## The band gaps of crystals of space group P2

For 11 crystals of space group P2, the band gaps were calculated with PBEsol, using VASP. The table collects the results. All calculations start from structures that had been relaxed with PBE. Mean atomic masses are given by the formula of each crystal and are not results of the calculations.

\begin{tabular}{lrr}
\hline
crystal & band gap (eV) & mean atomic mass (u) \\
\hline
InGeBiTe4 & 0.00 & 129.5 \\
TaNbWSi6 & 0.00 & 69.6 \\
TaNbVSi6 & 0.00 & 54.8 \\
TaNbMoSi6 & 0.00 & 59.8 \\
TiTaNbSi6 & 0.00 & 54.5 \\
ZrTi2GeO8 & 2.62 & 32.3 \\
MgZnW2O8 & 2.93 & 48.8 \\
WSiGeO6 & 3.06 & 42.3 \\
TiSiO4 & 3.84 & 23.3 \\
Zr2TiSi3O12 & 4.08 & 28.1 \\
HfSiGeO6 & 4.29 & 41.7 \\
\hline
\end{tabular}

The band gap and the mean atomic mass tend to move in opposite directions: a larger band gap usually comes with a lower mean atomic mass. WSiGeO6 and ZrTi2GeO8 go against the tendency. With 3.06 eV against 2.62 eV, the band gap of WSiGeO6 is larger, while its mean atomic mass, 42.3 u, is higher than that of ZrTi2GeO8, 32.3 u.